### Band gaps of crystals of three elements

For 10 crystals of three elements I calculated the band gaps with r2SCAN, running the calculations in the unnamed plane-wave code. The table lists the results. All structures come from an earlier relaxation with PBE, and I used them as they were. The column with the mean atomic mass comes from the formulas, not from the calculations.

```
crystal                mean atomic mass (u)  band gap (eV)
Y3InN4 (R-3m)                            55          1.343
ZnGeAs2 (R3m)                            72          0.000
RbScO2 (P6_3/mmc)                        41          3.994
NiMoSi (half-Heusler)                    61          0.000
SiSn3O8 (Pmmm)                           43          1.504
BaTiO3 (P6_3/mmc)                        47          2.190
BaSnS3 (P6_3/mmc)                        70          0.753
Ni3CuSn2 (P-6m2)                         80          0.000
ZrHf3N2 (Immm)                          109          0.000
SiGe2Pb (Pmn2_1)                         95          0.000
```

The 3 crystals that contain oxygen have a mean band gap of 2.563 eV, the others one of 0.299 eV. As a rule, the mean atomic mass is lower where the band gap is larger, though not in every case. Against this tendency, the mean atomic mass of BaTiO3 (47 u) is higher than that of SiSn3O8 (43 u), although BaTiO3 has a larger band gap (2.190 eV against 1.504 eV).